# The minimum direct gap, effective hole mass and effective electron mass of crystals of four elements

Calculations with PBE in SIESTA give the minimum direct gap, effective hole mass and effective electron mass of the 8 crystals of four elements listed in the table below. Before these calculations were made, the structures were relaxed with r2SCAN, a different method. The mean atomic mass needs no calculation of this kind, since the formula determines it.

| crystal | structure | minimum direct gap (eV) | hole mass (mₑ) | mean atomic mass (u) | electron mass (mₑ) |
|---|---|---|---|---|---|
| Na2La2Si3O10 | I4/mmm | 3.453 | 1.287 | 33.4 | 0.432 |
| SrZrAl2O6 | P4/mmm | 2.314 | 0.772 | 32.9 | 0.610 |
| NaScHf2O6 | Amm2 | 3.591 | 1.764 | 52.1 | 0.680 |
| HfSi2GeO8 | Pmmm | 1.577 | 1.730 | 36.3 | 0.452 |
| La2Ag2Si3O10 | I4/mmm | 1.541 | 1.957 | 43.4 | 0.570 |
| Hf2SnPbO6 | Amm2 | 2.445 | 0.586 | 77.9 | 0.348 |
| Si2GeSnO8 | Pmmm | 2.239 | 1.438 | 31.3 | 0.328 |
| AgHgAsS3 | Cc | 1.397 | 0.973 | 79.9 | 0.608 |

The largest minimum direct gap in the table belongs to NaScHf2O6 (3.591 eV), the smallest to AgHgAsS3 (1.397 eV). One looks in vain here for a clear link between the mean atomic mass and the minimum direct gap.